For 13 point defects in crystals that contain arsenic we calculated the defect formation energy and density of states near the Fermi level with r2SCAN, using VASP. The results are collected in the table below.

| crystal | crystal structure | defect | defect formation energy (eV) | DOS within 0.4 eV of the Fermi level (states/eV per atom) |
|---|---|---|---|---|
| LaOs4As12 | Im-3 | Os-on-As antisite, cell of 34 atoms | 2.5 | 0.19 |
| CdPd5As | P4/mmm | Pd-on-Cd antisite, cell of 28 atoms | 1.4 | 0.45 |
| In4As2PN | R3m | In vacancy (next to 1 N), cell of 31 atoms | 4.6 | 0.27 |
| Na5Cd2As3 | I4/mmm | Cd vacancy, cell of 29 atoms | 1.8 | 0.43 |
| AlIn2As2N | Imm2 | H interstitial, cell of 31 atoms | 0.1 | 0.13 |
| BaCuAs | P6_3/mmc | Cu interstitial, cell of 25 atoms | 2.3 | 0.26 |
| LaRu2As2 | I4/mmm | La vacancy, cell of 24 atoms | 3.6 | 0.44 |
| CuAsS | Pnma | As interstitial, cell of 25 atoms | 2.4 | 0.13 |
| In7Sb2As5 | Immm | In vacancy (site 2 of 4), cell of 27 atoms | 1.8 | 0.54 |
| TaNb3AsP3 | Cm | P-on-Nb antisite (site 1 of 3), cell of 24 atoms | 4.4 | 0.36 |
| Nb2AsP | Imm2 | Nb vacancy (next to 2 As and 4 P), cell of 35 atoms | 4.2 | 0.42 |
| ZrAs | P6_3/mmc | As vacancy (site 2 of 2), cell of 31 atoms | 4.0 | 0.40 |
| ThSc3As4 | Pm-3m | Sc-on-Th antisite, cell of 32 atoms | -0.8 | 0.25 |

Comparing the defect formation energy column with the density of states near the Fermi level column, we find no clear pattern between the two.

Each defect is taken as neutral, and its energy is given for exchange of atoms with the pure elements.